## Crystals that contain lead: volume per atom and minimum direct gap

Calculated values of the volume per atom and minimum direct gap for 9 crystals that contain lead are collected in the table. The calculations used LDA in VASP.

| crystal | structure | volume per atom (Å³) | minimum direct gap (eV) |
|---|---|---|---|
| BaPbO3 | Imma | 15.430 | 0.4 |
| Sr2TiPbO6 | P4/mmm | 13.329 | 1.3 |
| CsPbBr3 | Amm2 | 37.192 | 1.4 |
| CdPbS2 | P3m1 | 28.196 | 1.7 |
| CsPb2I5 | I4/mcm | 37.145 | 1.9 |
| Ba2ZrPbO6 | P4/mmm | 14.815 | 2.0 |
| PbO | P4/nmm | 18.989 | 2.1 |
| ZrPbBi2O6 | R3 | 15.077 | 2.2 |
| CsPbF3 | cubic perovskite | 21.142 | 2.3 |

For the minimum direct gap, the extremes are CsPbF3 at 2.3 eV and BaPbO3 at 0.4 eV. In this table, no clear link between the volume per atom and the minimum direct gap can be seen.

Compared with measurement, LDA usually gives slightly smaller volumes and therefore slightly higher densities. Keep in mind that some of these crystals exist only on paper. Whether each of them can be made is not something these calculations tell us.